### Crystals that contain vanadium, with calculated density and volume per atom

Listed below are 12 crystals that contain vanadium together with their density and volume per atom. The values come from rev-vdW-DF2 calculations performed in CP2K 2026.2. The mean atomic mass requires no calculation beyond the chemical formula of each crystal.

```
crystal           mean atomic mass (u)  density (g/cm³)  volume per atom (Å³)
Ta4VWC6 (P3m1)                    85.9           13.506                  10.6
Ta2VC3 (P-3m1)                    74.8           11.946                  10.4
Ta3NbV2N3 (P1)                    86.6           11.546                  12.5
Ta2VCN2 (Amm2)                    75.5           11.375                  11.0
VW2Si6 (Immm)                     65.2            8.069                  13.4
NbVWSi6 (P2)                      55.1            6.652                  13.8
VPbS2 (P6_3/mmc)                  80.6            6.506                  20.6
VSbAs2F2 (P-6m2)                  60.1            5.809                  17.2
TiNbVSi6 (P2)                     40.0            4.765                  13.9
VAlB (Cmcm)                       29.6            4.499                  10.9
TaVSe5 (I4mm)                     89.5            4.006                  37.1
V2O5 (Cmcm)                       26.0            2.974                  14.5
```

- Taken as a whole, the entries with a larger volume per atom show a lower density in most cases.
- NbVWSi6 and VAlB run counter to this tendency. NbVWSi6 has the larger volume per atom of the two, 13.8 Å³ against 10.9 Å³, but a higher density, 6.652 g/cm³ against 4.499 g/cm³.
- That NbVWSi6 is denser than VAlB while having the larger volume per atom is explained by its heavier atoms. The mean atomic mass is 55.1 u for NbVWSi6 and 29.6 u for VAlB, and density is the ratio of mean atomic mass to volume per atom.
- Likewise, VPbS2 has a larger volume per atom than TiNbVSi6 (20.6 Å³ and 13.9 Å³, respectively), but a higher density (6.506 g/cm³ and 4.765 g/cm³).
- The atoms of VPbS2 are on average heavier than those of TiNbVSi6 (80.6 u against 40.0 u). This outweighs the larger volume per atom of VPbS2 and makes it the denser crystal, since density is the mean atomic mass divided by the volume per atom.
- Averaged over the 3 crystals that contain carbon, the volume per atom is 10.7 Å³. The remaining crystals average 17.1 Å³.
- Although their volumes per atom are almost equal, at 11.0 Å³ and 10.9 Å³, Ta2VCN2 and VAlB differ markedly in density: 11.375 g/cm³ against 4.499 g/cm³.
- Among the crystals listed, TaVSe5 has the largest volume per atom, at 37.1 Å³, while Ta2VC3 has the smallest, at 10.4 Å³.